## Table of mean nearest-neighbour distance, work function and surface energy for films that contain lead

VASP 6.6.1 was used with PBE for all entries. The table holds mean nearest-neighbour distance, work function and surface energy. It covers 11 films that contain lead.

| crystal | crystal structure | film | mean nearest-neighbour distance (Å) | work function (eV) | surface energy (J/m²) |
|---|---|---|---|---|---|
| MgPb(100) | Pmma | 16.0 Å | 3.236 | 3.8 | 0.35 |
| InPb(11-20) | R-3m | 3.5 Å | 3.237 | 3.8 | 0.39 |
| AuSn2Pb2(100) | Aea2 | 6.9 Å | 2.801 | 3.8 | 0.40 |
| PbTe(110) | rock salt | 7.0 Å | 3.201 | 4.5 | 0.43 |
| Pb3TeSe2(010) | C2/m | 6.7 Å | 3.069 | 4.4 | 0.44 |
| LiPb(110) | CsCl type | 7.4 Å | 3.078 | 3.9 | 0.45 |
| Pb3Se2S(001) | Immm | 6.5 Å | 2.975 | 4.5 | 0.49 |
| PbSnS2(11-20) | R-3m | 6.3 Å | 2.785 | 3.9 | 0.50 |
| Na2MgPb(10-10) | P6_3/mmc | 13.4 Å | 3.108 | 3.2 | 0.57 |
| Sr2Ag2PbAs(11-20) | P-6m2 | 9.4 Å | 2.867 | 3.7 | 0.61 |
| GaIr2Pb(11-20) | P-6m2 | 7.9 Å | 2.554 | 4.8 | 1.16 |

Among these crystals, GaIr2Pb(11-20) has the highest surface energy. MgPb(100) has the lowest one. There is an inverse trend here. Where the mean nearest-neighbour distance is larger, the surface energy is mostly lower. Na2MgPb(10-10) and AuSn2Pb2(100) break this trend. Na2MgPb(10-10) has the larger mean nearest-neighbour distance of the two, 3.108 Å against 2.801 Å. Yet its surface energy is higher: 0.57 J/m² against 0.40 J/m².